### On the density and shortest interatomic distance of crystals that contain magnesium

We calculated the density and shortest interatomic distance of 18 crystals that contain magnesium with r2SCAN, running the unnamed code, and the values are set out in the table below.

```
crystal           structure  density (g/cm³)  shortest distance (Å)
Mg2FeH6               Fm-3m              2.9                   1.54
BaMg2FeH8             P-3m1              3.4                   1.56
Mg2OsH6               Fm-3m              5.5                   1.68
MgB2                 P6/mmm              2.7                   1.77
NaMgF3     cubic perovskite              2.9                   1.94
Ba2MgH6               P-3m1              4.0                   1.97
MgF2                 rutile              3.2                   1.98
MgAl2C2               P-3m1              3.0                   2.00
MgO               rock salt              3.6                   2.10
MgSe               wurtzite              3.3                   2.57
MgS               rock salt              2.7                   2.60
MgSe              rock salt              4.2                   2.74
Mg2Si                 Fm-3m              2.0                   2.74
Mg2Ge          antifluorite              3.1                   2.76
Mg3Sb2                P-3m1              4.0                   2.82
Mg2Sn                 Fm-3m              3.6                   2.93
LaMg              CsCl type              4.3                   3.45
SrMg              CsCl type              2.5                   3.63
```

The highest density in the table was that of Mg2OsH6, 5.5 g/cm³, and the lowest was that of Mg2Si, 2.0 g/cm³. Between the shortest interatomic distance and the density, no clear relation could be made out for these crystals.